**Numerical experiment: transverse speed of sound, volume per atom, Poisson's ratio and bulk modulus of crystals that contain nitrogen**

MACE-MPA-0 calculations in MACE 0.3.16 supplied the transverse speed of sound, volume per atom, Poisson's ratio and bulk modulus of the 17 crystals that contain nitrogen in the following table.

| crystal | structure | transverse speed of sound (km/s) | volume per atom (Å³) | Poisson's ratio | bulk modulus (GPa) |
|---|---|---|---|---|---|
| Ti3CrN4 | Pm-3m | 4.689 | 9.21 | 0.27 | 226.22 |
| WMo3N4 | Fmm2 | 4.410 | 9.93 | 0.28 | 420.15 |
| Ta5Cr2WN8 | C2/m | 3.452 | 10.24 | 0.31 | 353.51 |
| Ta2VN3 | P-62m | 1.974 | 10.75 | 0.45 | 401.93 |
| YSc2Al2N5 | R-3m | 5.165 | 10.90 | 0.25 | 203.37 |
| TaNbN2 | Pc | 3.645 | 10.94 | 0.31 | 350.61 |
| TiNb4C2N3 | P-6m2 | 3.946 | 11.08 | 0.35 | 340.91 |
| Zr2TiNbN4 | Pmmm | 4.071 | 11.35 | 0.31 | 270.44 |
| ZrNbCN | P4/nmm | 4.505 | 11.82 | 0.28 | 288.72 |
| TiMo3N2 | Imm2 | 3.306 | 12.11 | 0.34 | 258.84 |
| TaNb5N6 | P3m1 | 2.335 | 12.90 | 0.41 | 222.09 |
| YScInN3 | Pm | 3.968 | 13.10 | 0.25 | 157.53 |
| Al3PN2 | Cmc2_1 | 4.679 | 13.35 | 0.31 | 141.98 |
| Ta4Nb2CN2 | P1 | 2.896 | 13.80 | 0.33 | 279.47 |
| ScN | zinc blende | 3.498 | 14.73 | 0.37 | 141.79 |
| MgTl2N2 | R-3m | 1.823 | 16.09 | 0.33 | 83.27 |
| In4PN3 | P-43m | 2.466 | 18.01 | 0.34 | 107.82 |

The volume per atom and the bulk modulus broadly run against each other: crystals whose volume per atom is larger mostly have a lower bulk modulus. A departure from this is found for TaNbN2 and Ti3CrN4. Although the volume per atom of TaNbN2 is larger (10.94 Å³ versus 9.21 Å³), its bulk modulus is higher (350.61 GPa versus 226.22 GPa). The 5 crystals that contain tantalum have a mean bulk modulus of 321.52 GPa, the remainder one of 220.09 GPa.